Calculated density, volume per atom, band gap and lattice parameter c of crystals with the wurtzite structure

Each row gives the calculated density, volume per atom, band gap and lattice parameter c of one of 16 crystals with the wurtzite structure (r2SCAN, GPAW 26.7.0).

| crystal | density (g/cm³) | volume per atom (Å³) | band gap (eV) | c (Å) |
|---|---|---|---|---|
| LiI | 3.3 | 33.3 | 5.04 | 7.40 |
| InAs | 5.5 | 28.4 | 0.15 | 7.08 |
| CuI | 5.7 | 27.7 | 1.67 | 7.03 |
| MnSe | 4.3 | 26.0 | 0.85 | 6.81 |
| LiBr | 2.8 | 25.3 | 5.59 | 6.71 |
| BeTe | 5.0 | 22.7 | 2.58 | 6.59 |
| TaAs | 10.2 | 20.8 | 0.00 | 8.23 |
| HfS | 8.4 | 20.8 | 0.16 | 8.09 |
| LiCl | 1.7 | 20.6 | 6.64 | 6.24 |
| RuAs | 7.3 | 20.1 | 0.00 | 6.38 |
| WP | 10.9 | 16.4 | 0.00 | 8.09 |
| WC | 13.0 | 12.5 | 0.00 | 5.94 |
| PdO | 8.2 | 12.4 | 0.00 | 6.62 |
| WN | 14.1 | 11.7 | 0.00 | 6.41 |
| CuH | 6.7 | 8.0 | 0.75 | 4.55 |
| BeO | 3.0 | 7.0 | 8.34 | 4.40 |

In most pairs of crystals, the one with the larger band gap has the lower density. The trend fails for HfS against RuAs. With the larger band gap (0.16 eV against 0.00 eV), HfS has the higher density (8.4 g/cm³ against 7.3 g/cm³). The band gap drops steadily down the group: LiCl 6.64 eV, LiBr 5.59 eV, LiI 5.04 eV. Mean band gap: 5.76 eV for the 3 crystals that contain lithium, 1.12 eV for the rest.